For 10 crystals that contain tellurium I give here the elastic constant C12, elastic constant C11 and Young's modulus. The values come from my own calculations with Stillinger-Weber, run in LAMMPS 22 Jul 2025.

```
crystal,C12 (GPa),C11 (GPa),Young's modulus (GPa)
Hg4TeSe3 (P3m1),37.7,70.48,45.21
Hg4Te2SeS (P-42m),39.3,65.02,44.62
Zn3Hg3Te4Se2 (P3m1),37.1,68.33,43.75
CdHg6Te4Se3 (R3m),35.2,70.49,44.59
ZnCdHgTe3 (P3m1),35.7,77.01,48.30
Zn5Te2Se2S (R3m),72.6,154.72,93.54
ZnTe (wurtzite),38.5,79.41,53.36
Zn6TeSeS4 (P3m1),84.8,167.04,94.66
Cd2TeSe (P-4m2),25.8,80.79,62.35
ZnCd4Te4Se (I-4m2),26.5,79.61,55.91
```

Where one crystal has a higher Young's modulus than another, its elastic constant C11 is usually higher too. The tendency does not hold for Hg4TeSe3 and CdHg6Te4Se3: with 45.21 GPa the Young's modulus of Hg4TeSe3 is higher than the 44.59 GPa of CdHg6Te4Se3, while the elastic constant C11 of Hg4TeSe3, 70.48 GPa, is lower than that of CdHg6Te4Se3, 70.49 GPa. Among the crystals that contain sulfur, 3 in all, the elastic constant C11 averages 128.93 GPa. The remaining crystals average 75.16 GPa. I find the highest elastic constant C11 for Zn6TeSeS4 and the lowest for Hg4Te2SeS, at 167.04 GPa and 65.02 GPa respectively.